Overview of elastic constant C11, density of states near the Fermi level and Young's modulus in crystals that contain lithium

This table collects calculated elastic constant C11, density of states near the Fermi level and Young's modulus for 9 crystals that contain lithium, obtained with PBEsol in VASP 6.6.1.

```json
[
  {"crystal": "NaLi3 (Fm-3m)", "C11 (GPa)": 13, "DOS within 0.2 eV of the Fermi level (states/eV per atom)": 0.47, "Young's modulus (GPa)": 10},
  {"crystal": "Li3Mg (Fm-3m)", "C11 (GPa)": 21, "DOS within 0.2 eV of the Fermi level (states/eV per atom)": 0.54, "Young's modulus (GPa)": 18},
  {"crystal": "Li3Hg (Fm-3m)", "C11 (GPa)": 32, "DOS within 0.2 eV of the Fermi level (states/eV per atom)": 0.41, "Young's modulus (GPa)": 28},
  {"crystal": "LiMg (WC type)", "C11 (GPa)": 42, "DOS within 0.2 eV of the Fermi level (states/eV per atom)": 0.49, "Young's modulus (GPa)": 25},
  {"crystal": "Li2MgIn (Heusler)", "C11 (GPa)": 45, "DOS within 0.2 eV of the Fermi level (states/eV per atom)": 0.30, "Young's modulus (GPa)": 57},
  {"crystal": "LiMg2 (P-3m1)", "C11 (GPa)": 52, "DOS within 0.2 eV of the Fermi level (states/eV per atom)": 0.44, "Young's modulus (GPa)": 38},
  {"crystal": "LiCdAuSn (F-43m)", "C11 (GPa)": 75, "DOS within 0.2 eV of the Fermi level (states/eV per atom)": 0.25, "Young's modulus (GPa)": 31},
  {"crystal": "Li2InPt (F-43m)", "C11 (GPa)": 93, "DOS within 0.2 eV of the Fermi level (states/eV per atom)": 0.35, "Young's modulus (GPa)": 66},
  {"crystal": "LiMgPdSn (F-43m)", "C11 (GPa)": 109, "DOS within 0.2 eV of the Fermi level (states/eV per atom)": 0.27, "Young's modulus (GPa)": 107}
]
```

Most crystals with a higher density of states near the Fermi level show a lower elastic constant C11, although the pattern is not strict. Li3Mg has a higher density of states near the Fermi level than NaLi3 (0.54 states/eV per atom against 0.47 states/eV per atom), yet its elastic constant C11 is higher: 21 GPa against 13 GPa. Of all entries, Li3Mg has the highest density of states near the Fermi level, 0.54 states/eV per atom, and LiCdAuSn the lowest, 0.25 states/eV per atom.